Surface energy and band gap of films with (001) faces that contain oxygen

Here we collect 17 films with (001) faces that contain oxygen together with their surface energy and band gap. Every value was calculated with PBEsol, using GPAW.

| crystal | crystal structure | film | surface energy (J/m²) | band gap (eV) |
|---|---|---|---|---|
| SiO2(001) | rutile | 8.0 Å | 2.742 | 2.6 |
| SiGeO4(001) | P-42_1m | 11.2 Å | 2.650 | 0.9 |
| ZrHfO4(001) | P2_1 | 10.5 Å | 2.606 | 2.3 |
| HfO2(001) | P2_1/c | 7.8 Å | 1.652 | 4.1 |
| ZrSO(001) | P2_13 | 5.7 Å | 1.288 | 2.2 |
| HfGeO4(001) | I4_1/a | 10.4 Å | 1.160 | 3.8 |
| ZrTiO4(001) | P2/c | 12.7 Å | 1.117 | 2.2 |
| ZnSnO3(001) | C2/m | 15.1 Å | 0.939 | 1.7 |
| ScInO3(001) | C2/m | 6.6 Å | 0.759 | 2.7 |
| In2O3(001) | C2/c | 5.3 Å | 0.703 | 1.6 |
| BaLa2ZrO6(001) | P2_1/c | 12.0 Å | 0.626 | 2.7 |
| Ba2PbO4(001) | I4/mmm | 6.6 Å | 0.610 | 1.6 |
| MnO(001) | rock salt | 10.8 Å | 0.600 | 0.0 |
| PbGeO3(001) | C2/m | 20.1 Å | 0.374 | 1.2 |
| Na2SO4(001) | Fddd | 6.2 Å | 0.315 | 4.8 |
| BaO2(001) | I4/mmm | 10.1 Å | 0.293 | 2.2 |
| TeO2(001) | P4_12_12 | 7.4 Å | 0.138 | 3.3 |

The band gap ranges from 0.0 eV for MnO(001) up to 4.8 eV for Na2SO4(001). If we sort the crystals by surface energy, their band gap follows no clear pattern. Averaged over the 3 crystals that contain hafnium, the band gap is 3.4 eV, compared with 2.1 eV for the remaining crystals.